Density of states near the Fermi level and mean nearest-neighbour distance of films with (110) faces that contain nitrogen

We calculated the density of states near the Fermi level and mean nearest-neighbour distance of 10 films with (110) faces that contain nitrogen with PBE, using CP2K 2026.2, and collect the values below.

| crystal | crystal structure | film | DOS within 0.2 eV of the Fermi level (states/eV per atom) | mean nearest-neighbour distance (Å) |
|---|---|---|---|---|
| ZrInCN(110) | – | 9 Å, In at the surface | 0.22 | 2.220 |
| ZrHfN2(110) | P4/mmm | 9.1 Å | 0.41 | 2.212 |
| Zr2InTlC2N2(110) | – | 9 Å, Tl at the surface | 0.38 | 2.200 |
| ZrN(110) | rock salt | 8.1 Å | 0.55 | 2.198 |
| HfNbCN(110) | P4/mmm | 4.5 Å | 0.43 | 2.154 |
| HfTiN2(110) | P4/mmm | 4.4 Å | 0.53 | 2.124 |
| LuTiN2(110) | P4/mmm | 4.5 Å | 0.49 | 2.112 |
| WMoN(110) | I4_1md | 6.0 Å | 0.81 | 2.003 |
| Ti2N(110) | I4_1/amd | 5.8 Å | 1.03 | 1.990 |
| VN(110) | zinc blende | 10.8 Å | 0.84 | 1.869 |

Of all entries, Ti2N(110) has the highest density of states near the Fermi level, 1.03 states/eV per atom, and ZrInCN(110) the lowest, 0.22 states/eV per atom. The table shows a tendency for the mean nearest-neighbour distance to drop as the density of states near the Fermi level rises.

ZrN(110) and LuTiN2(110) go against this tendency. ZrN(110) has the higher density of states near the Fermi level (0.55 states/eV per atom against 0.49 states/eV per atom), yet its mean nearest-neighbour distance, 2.198 Å, is larger than that of LuTiN2(110), 2.112 Å. The 3 crystals that contain carbon have a mean density of states near the Fermi level of 0.34 states/eV per atom, the others one of 0.67 states/eV per atom.